## Films with (010) faces that contain arsenic, calculated minimum direct gap and ionisation energy

We ran HSE06 calculations in VASP 6.6.1 for 12 films with (010) faces that contain arsenic. The table shows the resulting minimum direct gap and ionisation energy. Structure relaxation was done separately, with r2SCAN.

| crystal | crystal structure | film | minimum direct gap (eV) | ionisation energy (eV) |
|---|---|---|---|---|
| Al3GaIn2As3P3(010) | Cm | 18.2 Å | 2.123 | 5.663 |
| Al4Sb2AsP(010) | Cm | 10.4 Å | 1.472 | 5.402 |
| Al5SbAs2P2(010) | Imm2 | 4.0 Å | 2.074 | 5.390 |
| In5AsP3N(010) | Imm2 | 4.1 Å | 1.240 | 5.366 |
| Al3Sb2As(010) | Imm2 | 19.1 Å | 1.749 | 5.342 |
| In3SbAsP(010) | Cm | 8.9 Å | 1.629 | 5.265 |
| In3Sb2As(010) | Imm2 | 6.8 Å | 1.283 | 5.146 |
| GaIn2SbAs2(010) | Cm | 8.6 Å | 1.557 | 5.137 |
| GaIn3Sb2As2(010) | Cm | 8.8 Å | 1.375 | 5.113 |
| GaIn4Sb3As2(010) | Cm | 6.7 Å | 1.138 | 5.103 |
| AlIn2SbAs2(010) | Imm2 | 8.6 Å | 1.367 | 5.059 |
| RuAs4(010) | P2_1/c | 7.6 Å | 0.416 | 5.059 |

Of all entries, Al3GaIn2As3P3(010) has the largest minimum direct gap, 2.123 eV. RuAs4(010) has the smallest one, 0.416 eV. On the whole, the minimum direct gap is larger in crystals whose ionisation energy is higher. In5AsP3N(010) breaks the pattern when set beside GaIn2SbAs2(010). Its ionisation energy is higher (5.366 eV against 5.137 eV). Its minimum direct gap, however, is smaller (1.240 eV against 1.557 eV). 5 crystals in the table contain aluminium. Their mean minimum direct gap is 1.757 eV, compared with 1.234 eV for the remaining ones. Al5SbAs2P2(010) and In5AsP3N(010) have nearly the same ionisation energy, 5.390 eV and 5.366 eV. Their minimum direct gap differs clearly: 2.074 eV against 1.240 eV.